### Films that contain sodium: band gap and surface energy

For 14 films that contain sodium, the band gap and surface energy were calculated with PBE, using Quantum ESPRESSO 7.5. The values are given in the table below.

```
crystal         crystal structure    film  band gap (eV)  surface energy (J/m²)
NaRuO2(11-20)                R-3m   4.7 Å          0.000                   1.22
Na2CdPb(110)                F-43m   5.3 Å          0.000                   0.28
NaTiO2(11-20)                R-3m   7.5 Å          0.000                   0.99
NaNbS2(10-10)            P6_3/mmc  14.8 Å          0.000                   1.19
NaBiSeS(100)               Pmn2_1   8.4 Å          0.629                   0.23
NaBiO2(001)                  C2/c   7.2 Å          1.367                   0.35
Na2BiSbO4(100)                 C2  11.8 Å          1.601                   0.40
Na2ZnGeO4(010)               C2/m   6.1 Å          2.406                   0.48
NaYS2(11-20)                 R-3m   4.0 Å          3.123                   0.63
NaH(001)                rock salt  21.6 Å          3.271                   0.20
K2NaCl3(110)               I4/mmm   9.3 Å          4.813                   0.10
Na2ClF(110)                P4/mmm  13.3 Å          4.970                   0.03
NaLiCl2O8(010)               Amm2  10.2 Å          5.424                   0.08
NaF(001)                rock salt   9.4 Å          5.593                   0.26
```

Of the crystals listed, NaRuO2(11-20) has the highest surface energy, at 1.22 J/m², and Na2ClF(110) the lowest, at 0.03 J/m². Crystals with a larger band gap mostly have a lower surface energy.

An exception is found in NaYS2(11-20) and Na2CdPb(110): NaYS2(11-20) has the larger band gap of the two (3.123 eV against 0.000 eV), yet its surface energy is higher than that of Na2CdPb(110) (0.63 J/m² against 0.28 J/m²). Averaged over the 3 crystals that contain chlorine, the surface energy is 0.07 J/m², and averaged over the others, 0.57 J/m².